Calculated transverse speed of sound and bulk modulus for crystals of two elements

The table below gives the transverse speed of sound and bulk modulus of 10 crystals of two elements, calculated with LDA in the unnamed plane-wave code.

| crystal | transverse speed of sound (km/s) | bulk modulus (GPa) |
|---|---|---|
| TaN (P-62m) | 3.712 | 346 |
| Al3Fe5 (Cmmm) | 4.366 | 227 |
| MoSn2 (P6_222) | 2.909 | 146 |
| HgTe (zinc blende) | 1.348 | 47 |
| MoSi2 (P6_222) | 5.014 | 228 |
| MoPb2 (P6_222) | 1.901 | 113 |
| AlFe7 (I4/mmm) | 3.610 | 228 |
| SnTe (R3m) | 2.205 | 50 |
| TiPt3 (Cu3Au type) | 2.687 | 284 |
| TaN (WC type) | 4.143 | 382 |

As a rule, the transverse speed of sound is higher where the bulk modulus is higher, though the trend is not strict. The trend does not hold for TiPt3 and Al3Fe5. Although TiPt3 has a higher bulk modulus (284 GPa versus 227 GPa), its transverse speed of sound is lower, at 2.687 km/s compared with 4.366 km/s. Of all entries, HgTe shows the lowest bulk modulus, 47 GPa, while TaN (WC type) shows the highest, 382 GPa.